**Data brief on crystals that contain magnesium: maximum zone-centre phonon frequency without LO shift, density and shear modulus**

I ran PBEsol calculations in VASP 6.6.1 on 11 crystals that contain magnesium, and the table below collects their maximum zone-centre phonon frequency without LO shift, density and shear modulus. The mean atomic mass needs no calculation. It is fixed by the formula.

| crystal | max. phonon at Γ, no LO shift (cm⁻¹) | density (g/cm³) | mean atomic mass (u) | shear modulus (GPa) |
|---|---|---|---|---|
| MgPd3 (Cu3Au type) | 268 | 9.579 | 86 | 48 |
| MgZnCd3Te5 (R3m) | 268 | 5.397 | 106 | 15 |
| MgCdSe2 (P-4m2) | 280 | 4.505 | 74 | 15 |
| MgNi2Sn (Heusler) | 290 | 7.644 | 65 | 54 |
| LiMgAgSn (F-43m) | 305 | 5.847 | 64 | 20 |
| MgCd3Se2S2 (Cmm2) | 327 | 4.679 | 73 | 16 |
| MgHg2SeS2 (I-4m2) | 341 | 6.167 | 95 | 16 |
| Mg3TeSeS (P3m1) | 351 | 3.184 | 52 | 14 |
| Rb2MgZnF6 (P4/mmm) | 415 | 4.566 | 37 | 42 |
| Mg4ZnO5 (I4/m) | 522 | 4.280 | 24 | 113 |
| Mg4GaCuO6 (P2/m) | 630 | 4.710 | 27 | 84 |

On the whole, a higher mean atomic mass mostly comes with a lower maximum zone-centre phonon frequency without LO shift here. I note an exception in MgHg2SeS2 and MgNi2Sn. The mean atomic mass is 95 u for MgHg2SeS2 and 65 u for MgNi2Sn, and the maximum zone-centre phonon frequency without LO shift is 341 cm⁻¹ and 290 cm⁻¹, so the maximum zone-centre phonon frequency without LO shift of MgHg2SeS2 is higher.